A table of band gap and effective hole mass for crystals that contain arsenic

I calculated the band gap and effective hole mass of 12 crystals that contain arsenic with PBEsol. The program used was VASP. The results are collected in the table.

```
crystal,structure,band gap (eV),hole mass (mₑ)
Ga6Sb2AsP3,P1,0.50,0.11
Al2Ga2InAs5,I-4m2,0.60,0.12
Al2Ga4AsP5,Cm,1.32,0.29
Al3BAs2P2,Pmm2,0.57,0.28
La2AsN,P3m1,0.74,0.83
AlGaInAs3,Pc,0.46,0.09
CsNa2As,Heusler,0.58,0.19
Al4Ga4SbAs7,Pm,0.35,0.13
Al5GaAs4P2,Cm,1.32,0.25
Sr3AsCl3,Pm-3m,1.48,0.36
Al5InAs3P3,Cm,1.17,0.24
AlGa3InAs5,C2,0.41,0.08
```

The band gap ranges from 0.35 eV for Al4Ga4SbAs7 to 1.48 eV for Sr3AsCl3. Crystals with a larger band gap tend to have a larger effective hole mass as well. This is a general trend and not a strict rule. Comparing Al5GaAs4P2 and La2AsN shows an exception. The band gap is larger for Al5GaAs4P2 (1.32 eV) than for La2AsN (0.74 eV). The effective hole mass, however, is smaller for Al5GaAs4P2 (0.25 mₑ) than for La2AsN (0.83 mₑ).